For 7 silver-doped crystals I calculated the distance to the site's neighbours, substitution energy and change in volume per atom with PET-OMat-S, using UPET, and collected the results below.

| crystal | crystal structure | defect | mean distance to neighbours (Å) | substitution energy (eV) | change in volume (%) |
|---|---|---|---|---|---|
| InAs | zinc blende | Ag-doped, cell of 32 atoms | 2.589 | 1.66 | −0.801 |
| ZnCd2HgSe4 | Cm | Ag-doped, cell of 32 atoms | 2.667 | 0.42 | −0.689 |
| CaZnF4 | Cmmm | Ag-doped, cell of 24 atoms | 2.261 | 8.47 | −0.354 |
| ZnCdO2 | P3m1 | Ag-doped, cell of 36 atoms | 2.267 | 2.58 | −0.349 |
| Ni3Pt | Cu3Au type | Ag-doped, cell of 32 atoms | 2.605 | 1.07 | 0.353 |
| SrIr2 | cubic Laves | Ag-doped, cell of 24 atoms | 2.863 | −0.02 | 1.154 |
| CoNi2S4 | I4_1/amd | Ag-doped, cell of 28 atoms | 2.410 | 1.14 | 4.607 |

Of all the crystals here, Ag-doped CaZnF4 has the smallest distance to the site's neighbours, 2.261 Å, and Ag-doped SrIr2 the largest, 2.863 Å. As a rule, though with exceptions, the distance to the site's neighbours is smaller where the substitution energy is higher.

This does not hold for Ag-doped InAs and Ag-doped CoNi2S4, though: the substitution energy of Ag-doped InAs is higher (1.66 eV compared with 1.14 eV), yet its distance to the site's neighbours is larger than that of Ag-doped CoNi2S4 (2.589 Å compared with 2.410 Å). Averaged over the 3 crystals that contain zinc, the distance to the site's neighbours is 2.398 Å. For the rest it is 2.617 Å. Note on the defects: they are neutral, and atoms are exchanged with the pure elements in the energies.